# Crystals that contain indium: calculated density of states near the Fermi level and Fermi velocity

Below are density of states near the Fermi level and Fermi velocity of 10 crystals that contain indium. They come from SCAN calculations run in VASP 6.6.1. Before these calculations, the structures had been relaxed with PBEsol. The mean atomic mass is not a result of the calculations. It follows from the formula.

| crystal | structure | DOS within 0.2 eV of the Fermi level (states/eV per atom) | mean atomic mass (u) | mean Fermi velocity (×10⁵ m/s) |
|---|---|---|---|---|
| InCdPtPb | F-43m | 0.5 | 157 | 9.72 |
| AlIn | R-3m | 0.4 | 71 | 14.27 |
| In2CoCu | P-6m2 | 0.4 | 88 | 4.67 |
| InAgBi | Imm2 | 0.4 | 144 | 10.36 |
| InTlAs2 | P4/mmm | 0.4 | 117 | 8.19 |
| GaInAs2 | P4/mmm | 0.3 | 84 | 9.72 |
| InAg | C2/m | 0.3 | 111 | 11.42 |
| InHg2 | I4/mmm | 0.3 | 172 | 13.18 |
| AlInAs2 | P4/mmm | 0.3 | 73 | 9.92 |
| AlInSbN | Pmm2 | 0.3 | 69 | 8.23 |

- For the Fermi velocity, In2CoCu marks the low end of the table and AlIn the high end.
- In these data, the density of states near the Fermi level does not follow the Fermi velocity in any clear way.
- The Fermi velocity hardly separates InTlAs2 (8.19 ×10⁵ m/s) from AlInSbN (8.23 ×10⁵ m/s). The density of states near the Fermi level does, at 0.4 states/eV per atom and 0.3 states/eV per atom.